# Data on volume per atom, formation energy and density for crystals of space group Immm that contain germanium

Calculations with PET-MAD-S 1.6 in UPET 0.3.1 gave the volume per atom, formation energy and density shown here for 7 crystals of space group Immm that contain germanium.

| crystal | volume per atom (Å³) | formation energy (eV/atom) | density (g/cm³) |
|---|---|---|---|
| ZrTaGe2 | 17.87 | −0.3254 | 9.7 |
| ZrNbGe2 | 17.99 | −0.4186 | 7.6 |
| Ge5Se4S | 21.92 | −0.1414 | 5.4 |
| Ge7Se5S2 | 21.72 | −0.1425 | 5.3 |
| Ge3Se2S | 21.59 | −0.1436 | 5.2 |
| Ge5SeS4 | 20.42 | −0.1597 | 4.6 |
| Ge2SnS3 | 21.57 | −0.2411 | 4.6 |

Across the table, the volume per atom ranges from 17.87 Å³ for ZrTaGe2 to 21.92 Å³ for Ge5Se4S. Where the volume per atom is larger, the formation energy is mostly higher as well. Against the trend, ZrNbGe2, although its volume per atom (17.99 Å³) is larger than that of ZrTaGe2 (17.87 Å³), has a formation energy of −0.4186 eV/atom, which is lower than the −0.3254 eV/atom of ZrTaGe2.